Results for crystals that contain phosphorus: formation energy and volume per atom

This table gives the formation energy and volume per atom for 17 crystals that contain phosphorus. The values come from calculations with AM05, done in VASP 6.6.1. The mean atomic mass in the table was not calculated. It is taken from the formula.

\begin{tabular}{lrrr}
\hline
crystal & mean atomic mass (u) & formation energy (eV/atom) & volume per atom (Å³) \\
\hline
RuP2 (Pnnm) & 54.34 & -0.69 & 14.2 \\
AlGaPN (Pmm2) & 35.42 & -0.46 & 15.1 \\
TaNb2WP4 (Amm2) & 84.31 & -0.92 & 15.1 \\
NbP (I4\_1md) & 61.94 & -1.11 & 15.4 \\
Ta2AsP (Cm) & 116.95 & -0.81 & 16.2 \\
Nb2AsP (Cm) & 72.93 & -0.91 & 16.4 \\
Nb2AsP (Imm2) & 72.93 & -0.90 & 16.4 \\
NbP (P6\_3/mmc) & 61.94 & -0.57 & 18.8 \\
CaAgP (P-62m) & 59.64 & -0.78 & 19.1 \\
Ga3CuP2Se2 (P-4m2) & 61.58 & -0.43 & 20.9 \\
Ga3Sb2P (Imm2) & 80.61 & -0.19 & 25.5 \\
In2AsP (P-4m2) & 83.88 & -0.21 & 26.9 \\
CdHgPCl (P3m1) & 94.86 & -0.20 & 28.3 \\
SrPbP (P-6m2) & 108.60 & -0.42 & 28.6 \\
In4BiSbP2 (Pmm2) & 106.50 & -0.05 & 30.7 \\
In4Sb3P (P-43m) & 106.94 & -0.09 & 32.4 \\
CaPbPBr (Pmm2) & 89.54 & -0.75 & 38.6 \\
\hline
\end{tabular}

The table shows a link between the two properties. A larger volume per atom mostly comes with a higher formation energy. CaPbPBr and Ga3Sb2P go against this tendency. The volume per atom of CaPbPBr is larger, 38.6 Å³ against 25.5 Å³. Yet its formation energy is lower, −0.75 eV/atom against −0.19 eV/atom. Nb2AsP (Cm) and RuP2 also depart from the trend. With 16.4 Å³, Nb2AsP (Cm) has a larger volume per atom than RuP2, which has 14.2 Å³. The formation energy of Nb2AsP (Cm) (−0.91 eV/atom) is still lower than the formation energy of RuP2 (−0.69 eV/atom). For AlGaPN and NbP (I4_1md), the volume per atom is nearly the same, 15.1 Å³ against 15.4 Å³. The formation energy differs clearly, −0.46 eV/atom against −1.11 eV/atom. The volume per atom ranges from 14.2 Å³ for RuP2 to 38.6 Å³ for CaPbPBr.